Listed here are 7 point defects in crystals that contain germanium together with their maximum atomic spin moment and maximum gap near the Fermi level. The calculations used vdW-DF-cx as implemented in SIESTA 5.4.2. Geometries come from a prior relaxation with PBEsol.

```
crystal   crystal structure                                      defect  max. spin moment of an atom (μB)  max. gap near the Fermi level (eV)
Ge2SnN4                Imma                                     6.25% C                               0.3                                 0.3
Ge3Sn3N8                 R3                   C-doped, cell of 28 atoms                               0.5                                 0.4
SiGeSnN4                 Pm                                     12.5% C                               0.6                                 0.6
CdGeH2O4                 Pm   H vacancy (site 2 of 2), cell of 31 atoms                               0.3                                 1.3
Si3Ge3N8                 R3                Si vacancy, cell of 27 atoms                               0.6                                 2.0
YNbGe2O8                I-4  Ge vacancy (site 2 of 2), cell of 23 atoms                               0.6                                 2.2
K2GeF6                P-3m1                 K vacancy, cell of 26 atoms                               0.1                                 6.2
```

Across these crystals, knowing the maximum gap near the Fermi level says little about the maximum atomic spin moment. At the top of the range in maximum gap near the Fermi level stands the K vacancy in K2GeF6 with 6.2 eV. At the bottom stands Ge2SnN4 with 6.25% C with 0.3 eV.